**Calculated electron affinity, band gap, mean nearest-neighbour distance and surface energy of films with (11-20) faces**

Below are 12 films with (11-20) faces with their electron affinity, band gap, mean nearest-neighbour distance and surface energy, each calculated with r2SCAN using VASP.

```
crystal	crystal structure	film	electron affinity (eV)	band gap (eV)	mean nearest-neighbour distance (Å)	surface energy (J/m²)
NaCrS2(11-20)	R-3m	5.3 Å	3.9	0.15	2.4102	1.081
AlGa2Sb3(11-20)	P3m1	6.6 Å	4.7	0.25	2.6539	0.618
InBSb2(11-20)	P3m1	8.1 Å	4.2	0.38	2.4110	0.140
In5Sb3As2(11-20)	R3m	6.7 Å	4.4	0.57	2.7336	0.483
AlGa2As3(11-20)	P3m1	8.0 Å	4.0	1.37	2.4329	0.758
InSb(11-20)	wurtzite	4.7 Å	3.6	1.61	2.7884	0.352
GaInAs2(11-20)	R3m	4.2 Å	3.5	1.91	2.4510	0.476
CdSe(11-20)	wurtzite	8.6 Å	4.1	1.98	2.6033	0.320
ScAlN2(11-20)	R3m	9.8 Å	2.0	2.36	1.9128	1.519
MgZnO2(11-20)	P3m1	4.9 Å	3.1	2.73	1.9061	1.393
BaS(11-20)	NiAs type	4.4 Å	2.0	2.86	2.9857	0.540
AlBN2(11-20)	P3m1	10.0 Å	2.1	3.08	1.5958	1.059
```

Crystals with a larger band gap tend to have a smaller electron affinity, though not in every case. Compared with NaCrS2(11-20), In5Sb3As2(11-20) has a larger band gap (0.57 eV against 0.15 eV) and still an electron affinity that is larger (4.4 eV against 3.9 eV). The band gap ranges from 0.15 eV for NaCrS2(11-20) to 3.08 eV for AlBN2(11-20). Averaged over the 4 crystals that contain antimony, the band gap is 0.70 eV. The remaining crystals average 2.06 eV.